Debye temperature, elastic constant C11 and bulk modulus across crystals of two elements

Here are 8 crystals of two elements with their Debye temperature, elastic constant C11 and bulk modulus. These values come from r2SCAN+rVV10 calculations run in VASP. The mean atomic mass is listed for reference. It is fixed by the composition, not computed.

```json
[
  {"crystal": "VB2 (P6/mmm)", "elastic Debye temperature (K)": 1170.5, "mean atomic mass (u)": 24, "C11 (GPa)": 727.11, "bulk modulus (GPa)": 299.7},
  {"crystal": "GaN (zinc blende)", "elastic Debye temperature (K)": 591.1, "mean atomic mass (u)": 42, "C11 (GPa)": 275.53, "bulk modulus (GPa)": 194.7},
  {"crystal": "Mg2Sn (antifluorite)", "elastic Debye temperature (K)": 349.7, "mean atomic mass (u)": 56, "C11 (GPa)": 87.94, "bulk modulus (GPa)": 47.4},
  {"crystal": "ScGa3 (Cu3Au type)", "elastic Debye temperature (K)": 349.1, "mean atomic mass (u)": 64, "C11 (GPa)": 155.41, "bulk modulus (GPa)": 86.1},
  {"crystal": "InN (zinc blende)", "elastic Debye temperature (K)": 372.1, "mean atomic mass (u)": 64, "C11 (GPa)": 178.89, "bulk modulus (GPa)": 142.3},
  {"crystal": "HfB2 (P6/mmm)", "elastic Debye temperature (K)": 730.1, "mean atomic mass (u)": 67, "C11 (GPa)": 633.84, "bulk modulus (GPa)": 264.2},
  {"crystal": "TaSi2 (P6_222)", "elastic Debye temperature (K)": 562.9, "mean atomic mass (u)": 79, "C11 (GPa)": 388.37, "bulk modulus (GPa)": 199.3},
  {"crystal": "HgSe (wurtzite)", "elastic Debye temperature (K)": 135.2, "mean atomic mass (u)": 140, "C11 (GPa)": 69.36, "bulk modulus (GPa)": 52.5}
]
```

If you sort by elastic constant C11, VB2 comes out on top with 727.11 GPa and HgSe at the bottom with 69.36 GPa. Elastic constant C11 and bulk modulus broadly move in the same direction in this set: a higher elastic constant C11 tends to come with a higher bulk modulus. Mg2Sn and HgSe go against the trend. The elastic constant C11 is higher for Mg2Sn (87.94 GPa versus 69.36 GPa), but the bulk modulus of Mg2Sn (47.4 GPa) is lower than that of HgSe (52.5 GPa).